Using GPAW 26.7.0 with PBEsol, we obtained the longitudinal speed of sound and estimated Vickers hardness of 12 crystals that contain antimony, listed in the table below.

```
crystal                longitudinal speed of sound (km/s)  estimated Vickers hardness (GPa)
GaInSb2 (P-4m2)                                       3.7                               3.6
In3SbAs2 (I-4m2)                                      3.9                               3.7
In5Sb2As3 (Imm2)                                      3.8                               3.7
InAlSb2 (P-4m2)                                       4.0                               3.8
In3SbP2 (I-4m2)                                       4.2                               4.1
AlIn2Sb2P (Cm)                                        4.2                               4.1
Al3GaSb4 (P-43m)                                      4.5                               4.5
GaAlSb2 (P-4m2)                                       4.4                               4.6
Ga2SbAs (Pmn2_1)                                      4.4                               5.2
AlGaSbAs (I2_12_12_1)                                 4.8                               5.2
Al3SbAs2 (I-4m2)                                      5.3                               5.3
Al8SbAs7 (Pmm2)                                       5.6                               5.7
```

The estimated Vickers hardness spans from 3.6 GPa for GaInSb2 to 5.7 GPa for Al8SbAs7. As the estimated Vickers hardness grows, the longitudinal speed of sound tends to grow with it, though not in every case. Ga2SbAs and Al3GaSb4 go against this tendency. Ga2SbAs has the higher estimated Vickers hardness (5.2 GPa against 4.5 GPa), yet its longitudinal speed of sound, 4.4 km/s, is lower than that of Al3GaSb4, 4.5 km/s. Crystals that contain indium (6 in the table) reach a mean estimated Vickers hardness of 3.8 GPa, compared with 5.1 GPa for the rest.